This table gives calculated formation energies of 11 crystals that contain tungsten. The calculations were done with LDA in GPAW 26.7.0. The mean atomic mass needs no calculation, since it follows from each formula.

| crystal | structure | mean atomic mass (u) | formation energy (eV/atom) |
|---|---|---|---|
| HfWO4 | P2_1/c | 71 | -2.91 |
| CsKWF6 | P4/nmm | 52 | -2.75 |
| VWO4 | Cmmm | 50 | -2.54 |
| WSeS | R3m | 98 | -0.82 |
| WMo3N4 | P3m1 | 66 | -0.80 |
| PtW | Pmma | 189 | -0.28 |
| TiFe8W3 | P3m1 | 87 | -0.22 |
| TaCo3CuW | R3m | 101 | -0.06 |
| WSiSn | Cmcm | 110 | 0.13 |
| WSn2 | P6_222 | 140 | 0.41 |
| AgW3 | Fm-3m | 165 | 0.65 |

In general, the formation energy increases with the mean atomic mass, though not in every case. The trend does not always hold. PtW has a higher mean atomic mass than WSiSn (189 u against 110 u), yet its formation energy is lower: -0.28 eV/atom compared with 0.13 eV/atom. No crystal in the table exceeds the formation energy of AgW3, 0.65 eV/atom, and none falls below that of HfWO4, -2.91 eV/atom.